## Calculated minimum direct gap, ionisation energy, surface energy and electron affinity for films that contain tellurium

For this exercise we calculated the minimum direct gap, ionisation energy, surface energy and electron affinity of 11 films that contain tellurium with PBE, using GPAW 26.7.0, and collected the results in the table.

```
crystal           crystal structure    film  minimum direct gap (eV)  ionisation energy (eV)  surface energy (J/m²)  electron affinity (eV)
Ca4TeCI2(010)                  C2/m  10.4 Å                      0.6                    2.89                    0.4                   2.338
ZnHg2Te3(010)                  Imm2   6.9 Å                      1.0                    5.06                    0.1                   4.076
ZnHg2Te2Se(100)               I-4m2   6.7 Å                      0.8                    5.10                    0.2                   4.253
Mg4Te3Se(010)                    Cm   9.0 Å                      2.6                    5.91                    0.3                   3.351
Na2Te(010)                     Pnma   4.8 Å                      1.8                    3.81                    0.2                   2.059
ZnCdHgTe3(010)                 Imm2   9.2 Å                      1.1                    5.14                    0.2                   4.041
Zn4TeSe2S(11-20)               P3m1   6.1 Å                      2.1                    5.72                    0.2                   3.616
Cd2TeSe(11-20)                 P3m1   6.8 Å                      1.7                    5.62                    0.2                   3.953
Pb5TeS4(100)                   C2/m  12.4 Å                      0.8                    4.57                    0.3                   3.783
NaBiTeSe(11-20)                 R3m   4.4 Å                      1.9                    4.84                    0.2                   3.123
ZnCd2Te3(100)                 I-4m2   4.6 Å                      2.0                    5.35                    0.2                   3.397
```

No crystal in the table exceeds Mg4Te3Se(010) in minimum direct gap (2.6 eV), and none falls below Ca4TeCI2(010) (0.6 eV). Compare the ionisation energy with the minimum direct gap: where one is higher, the other is usually larger too. ZnHg2Te2Se(100) and Na2Te(010) go against this. The ionisation energy is higher for ZnHg2Te2Se(100) (5.10 eV) than for Na2Te(010) (3.81 eV), whereas the minimum direct gap of ZnHg2Te2Se(100), 0.8 eV, is smaller than that of Na2Te(010), 1.8 eV. ZnCdHgTe3(010) and NaBiTeSe(11-20) likewise do not follow the pattern, because ZnCdHgTe3(010) combines the higher ionisation energy (5.14 eV versus 4.84 eV) with a minimum direct gap that is smaller (1.1 eV versus 1.9 eV). Split the table into the 3 crystals that contain mercury and the rest. The mean minimum direct gap is 1.0 eV in the first group and 1.7 eV in the second.